The table below lists formation energy, density and minimum direct gap for 11 crystals that contain barium. All values were calculated with LDA in VASP.

| crystal | structure | formation energy (eV/atom) | density (g/cm³) | minimum direct gap (eV) |
|---|---|---|---|---|
| BaSrHf2O6 | P4/mmm | −3.783 | 8.2 | 3.8 |
| BaSrHf2O6 | Amm2 | −3.802 | 8.2 | 3.8 |
| Ba2LaTaO6 | C2/m | −3.495 | 7.4 | 3.6 |
| Ba4HfSnO8 | C2/m | −3.137 | 7.2 | 3.6 |
| Ba2SbPO6 | Fm-3m | −2.529 | 6.8 | 2.9 |
| BaSrCuBrO2 | R3m | −2.301 | 4.8 | 2.4 |
| BaS | NiAs type | −2.150 | 4.5 | 2.2 |
| BaCaTi2O6 | P4/mmm | −3.524 | 5.2 | 2.1 |
| Ba2NbBiO6 | Fm-3m | −2.828 | 7.2 | 2.0 |
| BaTi2PbO6 | P4/mmm | −3.100 | 7.4 | 1.8 |
| BaGeCO | P3m1 | −0.732 | 5.9 | 1.1 |

Formation energy and density mostly move in opposite directions. Where the formation energy is higher, the density is usually lower. Ba2NbBiO6 and BaCaTi2O6 go against this. Ba2NbBiO6 has the higher formation energy, −2.828 eV/atom against −3.524 eV/atom. Yet its density is higher, 7.2 g/cm³ against 5.2 g/cm³. With LDA, volumes usually come out slightly too small. The densities come out slightly too high as a result.